### Computed mean nearest-neighbour distance and maximum atomic spin moment for crystals that contain cobalt

The table lists mean nearest-neighbour distance and maximum atomic spin moment for 11 crystals that contain cobalt. We compute all values with PBEsol in CP2K.

| crystal | mean nearest-neighbour distance (Å) | max. spin moment of an atom (μB) |
|---|---|---|
| Al6Co3PtRu2 (P4/mmm) | 2.5024 | 0.324 |
| CoNi3GePb (P3m1) | 2.4142 | 0.454 |
| Ta4Co7Ge6 (Im-3m) | 2.4679 | 0.610 |
| CoRu3Si2Ge2 (Pm) | 2.4125 | 0.637 |
| ZrTiCoSi2 (I-4m2) | 2.4668 | 0.703 |
| CoNiSi (half-Heusler) | 2.3020 | 1.314 |
| CoCu (CsCl type) | 2.4287 | 1.500 |
| CoAg (WC type) | 2.6759 | 1.885 |
| CoPd (R-3m) | 2.6154 | 1.998 |
| CoPt (CsCl type) | 2.5796 | 2.053 |
| Li2CoSnS4 (I-42m) | 2.3152 | 2.308 |

The mean nearest-neighbour distance is largest for CoAg (2.6759 Å) and smallest for CoNiSi (2.3020 Å). We find no clear link between the mean nearest-neighbour distance and the maximum atomic spin moment for these crystals. A close match in mean nearest-neighbour distance (2.3020 Å for CoNiSi, 2.3152 Å for Li2CoSnS4) goes with a clear difference in maximum atomic spin moment (1.314 μB against 2.308 μB).